**Crystals that contain platinum: formation energy, volume per atom and density**

For 7 crystals that contain platinum we have calculated the formation energy, volume per atom and density with PET-MAD-S 1.6, and the runs were done in UPET 0.3.1. The results are tabulated below. Unlike the other columns, the mean atomic mass is not a computed quantity but follows from the formula.

```
crystal,mean atomic mass (u),formation energy (eV/atom),volume per atom (Å³),density (g/cm³)
PtRu2 (Immm),132.4,0.0262,14.0,15.656
MgPtAs2 (R3m),92.3,-0.1365,24.0,6.382
Nb2PtW (Amm2),141.2,-0.2117,16.8,13.942
AlPt2Ir2As (P4mm),146.1,-0.2757,15.6,15.581
BaSrPt10 (P6/mmm),181.3,-0.5906,19.0,15.886
BaPtGe (P2_13),135.0,-1.0326,26.3,8.525
Na2PtF6 (P-3m1),39.4,-2.2526,12.4,5.296
```

The density is highest for BaSrPt10 (15.886 g/cm³) and lowest for Na2PtF6 (5.296 g/cm³). Taken across the table, the crystals with the higher mean atomic mass mostly show the higher density too.

Nb2PtW goes against this: its mean atomic mass is higher than that of PtRu2 (141.2 u against 132.4 u), yet its density is lower (13.942 g/cm³ against 15.656 g/cm³). The atoms of Nb2PtW are heavier than those of PtRu2 but occupy 16.8 Å³ each against 14.0 Å³. The extra room is what makes Nb2PtW the less dense crystal. Although the mean atomic mass of PtRu2 (132.4 u) is close to that of BaPtGe (135.0 u), the density is quite different, 15.656 g/cm³ for PtRu2 and 8.525 g/cm³ for BaPtGe.